The table contains 16 crystals of three elements together with their minimum direct gaps, which were calculated with PBE+D3(BJ) in Quantum ESPRESSO 7.5. All crystals had first been relaxed with PBE, and these structures were then used for the calculations. Unlike the other columns, the mean atomic mass did not come from the calculations, since it follows from the formula alone.

| crystal | structure | mean atomic mass (u) | minimum direct gap (eV) |
|---|---|---|---|
| K5LiSe3 | P-62m | 48.82 | 1.413 |
| La2CdS4 | spinel | 74.07 | 1.147 |
| Li4AgI5 | R-3m | 77.01 | 2.862 |
| CdAs2O6 | P-31m | 39.81 | 2.217 |
| AlInO3 | Cm | 37.96 | 1.668 |
| BaZnO2 | P3_121 | 58.68 | 2.317 |
| GaAlSb2 | R3m | 85.06 | 0.148 |
| Cs3BrCl2 | Immm | 91.59 | 4.473 |
| SrSnO3 | cubic perovskite | 50.87 | 1.774 |
| ZnBeS2 | P3m1 | 34.63 | 3.104 |
| Ga3InN4 | Pm | 47.50 | 0.836 |
| K4BeP2 | R-3m | 32.48 | 1.170 |
| Mg3CdTe4 | P-43m | 86.97 | 1.768 |
| Cu5AgI6 | Pm | 98.92 | 1.025 |
| GaAl3As4 | R3m | 56.29 | 1.046 |
| K4ZnP2 | R-3m | 40.53 | 1.015 |

The minimum direct gap ranged from 0.148 eV for GaAlSb2 to 4.473 eV for Cs3BrCl2. Across the table, the mean atomic mass did not follow the minimum direct gap in any clear way. For SrSnO3 and Mg3CdTe4, the minimum direct gap was nearly equal, 1.774 eV against 1.768 eV, yet the mean atomic mass differed clearly, 50.87 u against 86.97 u.